# Films with (11-20) faces, with calculated electron affinity, band gap and ionisation energy

Listed here are 8 films with (11-20) faces together with their electron affinity, band gap and ionisation energy. The values were computed with PBEsol+D3(BJ) in GPAW. The crystal structures had been relaxed beforehand with a different method, r2SCAN.

| crystal | crystal structure | film | electron affinity (eV) | band gap (eV) | ionisation energy (eV) |
|---|---|---|---|---|---|
| Cs3BrCl2(11-20) | P-3m1 | 9.9 Å | 1.333 | 3.924 | 5.26 |
| Ge3Sn(11-20) | P3m1 | 8.3 Å, H-capped | 3.504 | 1.099 | 4.60 |
| Ga2AsP(11-20) | R3m | 7.8 Å | 4.007 | 1.139 | 5.15 |
| MgHg2S3(11-20) | P3m1 | 4.1 Å | 4.036 | 1.935 | 5.97 |
| CdSe(11-20) | wurtzite | 6.4 Å | 4.103 | 1.784 | 5.89 |
| MgHg2Te2S(11-20) | P3m1 | 8.9 Å | 4.298 | 1.136 | 5.43 |
| AlInSbP(11-20) | R3m | 6.4 Å | 4.606 | 0.433 | 5.04 |
| GaInSbP(11-20) | P3m1 | 6.3 Å | 4.650 | 0.309 | 4.96 |

The data show that a larger band gap is usually found alongside a higher ionisation energy. Against the tendency, CdSe(11-20) shows a higher ionisation energy than Cs3BrCl2(11-20) (5.89 eV against 5.26 eV) together with a smaller band gap (1.784 eV against 3.924 eV). The highest ionisation energy in the table is that of MgHg2S3(11-20), at 5.97 eV, and the lowest is that of Ge3Sn(11-20), at 4.60 eV.